Mean nearest-neighbour distance, band gap and formation energy of crystals of 5 elements

The mean nearest-neighbour distance, band gap and formation energy in this table were calculated for 17 crystals of 5 elements with PBEsol. The calculations were run in SIESTA 5.4.2.

```
crystal         structure  mean nearest-neighbour distance (Å)  band gap (eV)  formation energy (eV/atom)
LaScTaNbO8             P2                                 1.97           3.39                      −3.280
NaCaHfNbO6          F-43m                                 2.15           2.38                      −3.044
SrLaTaZnO6          F-43m                                 2.14           2.88                      −2.965
BaSrZrRuO6           Pmmm                                 2.16           0.00                      −2.829
BaTiSnPbO6       P4_2/mmc                                 2.15           2.70                      −2.417
Y4Sc2GaInN8            Cm                                 2.28           0.69                      −1.602
Zn2Cd2GeSnO8         Pmm2                                 2.00           0.45                      −1.474
Ba4Ge2TeSe4S3          Pm                                 2.56           1.20                      −1.455
YScAlGaN4            P2/m                                 2.09           0.72                      −1.360
HfTiTa4Nb2C8          P-1                                 2.21           0.00                      −0.806
TiPd2PtSi3Ge           Pm                                 2.49           0.00                      −0.529
Ni2PtRuSi2Ge2          P1                                 2.36           0.00                      −0.481
Mg2Zn3Cd2HgTe8         Cm                                 2.71           1.03                      −0.392
AlGa2InAsP3          Imm2                                 2.41           0.81                      −0.346
Li8AlGaIn4As2        C2/m                                 2.73           0.00                      −0.328
Cd4Hg2Te4SeS           C2                                 2.70           0.15                      −0.312
ZnCd3HgTe4Se         C222                                 2.67           0.48                      −0.273
```

As a rule, though with some exceptions, the crystals with the larger mean nearest-neighbour distances also have the higher formation energies. Not every pair follows the pattern. For BaSrZrRuO6 and YScAlGaN4, the mean nearest-neighbour distances are 2.16 Å and 2.09 Å, so BaSrZrRuO6 has the larger mean nearest-neighbour distance, yet the formation energies are −2.829 eV/atom and −1.360 eV/atom, and the formation energy of BaSrZrRuO6 is the lower one.

The tendency is broken again by NaCaHfNbO6 and Zn2Cd2GeSnO8. With 2.15 Å, the mean nearest-neighbour distance of NaCaHfNbO6 is larger than the 2.00 Å of Zn2Cd2GeSnO8, whereas its formation energy is lower, at −3.044 eV/atom compared with −1.474 eV/atom. Among these crystals, ZnCd3HgTe4Se has the highest formation energy, at −0.273 eV/atom, and LaScTaNbO8 the lowest, at −3.280 eV/atom.